Crystals that contain silicon: density of states near the Fermi level and volume per atom

The values of density of states near the Fermi level and volume per atom in the table come from PW91 calculations in VASP 6.6.1 on 9 crystals that contain silicon. The formula alone fixes the mean atomic mass, so the calculations do not affect it.

<table>
<tr><th>crystal</th><th>structure</th><th>mean atomic mass (u)</th><th>DOS within 0.2 eV of the Fermi level (states/eV per atom)</th><th>volume per atom (Å³)</th></tr>
<tr><td>Si2Sn</td><td>P-3m1</td><td>58.29</td><td>0.279</td><td>24.90</td></tr>
<tr><td>LaCu2Si2</td><td>I4/mmm</td><td>64.43</td><td>0.290</td><td>17.30</td></tr>
<tr><td>VW2Si5Ge</td><td>I4mm</td><td>70.19</td><td>0.287</td><td>13.80</td></tr>
<tr><td>WSi2</td><td>I4/mmm</td><td>80.00</td><td>0.090</td><td>13.77</td></tr>
<tr><td>CoSi2</td><td>fluorite</td><td>38.37</td><td>0.351</td><td>12.87</td></tr>
<tr><td>TaNi6SiGe</td><td>P-6</td><td>70.42</td><td>0.471</td><td>12.29</td></tr>
<tr><td>NiSi</td><td>Pnma</td><td>43.39</td><td>0.289</td><td>12.28</td></tr>
<tr><td>MoSiC2</td><td>P6_3mc</td><td>37.01</td><td>0.356</td><td>11.76</td></tr>
<tr><td>VFe2Si</td><td>Heusler</td><td>47.68</td><td>0.975</td><td>11.13</td></tr>
</table>

Of all entries, Si2Sn has the largest volume per atom, at 24.90 Å³, and VFe2Si has the smallest, at 11.13 Å³. Crystals with a larger volume per atom mostly have a lower density of states near the Fermi level. LaCu2Si2 and WSi2 run against this tendency: LaCu2Si2 has the larger volume per atom of the two (17.30 Å³ against 13.77 Å³), yet its density of states near the Fermi level, 0.290 states/eV per atom, is higher than that of WSi2, 0.090 states/eV per atom. CoSi2 and NiSi likewise break the pattern. CoSi2 shows the larger volume per atom, 12.87 Å³ compared with 12.28 Å³, but its density of states near the Fermi level is higher, at 0.351 states/eV per atom compared with 0.289 states/eV per atom for NiSi.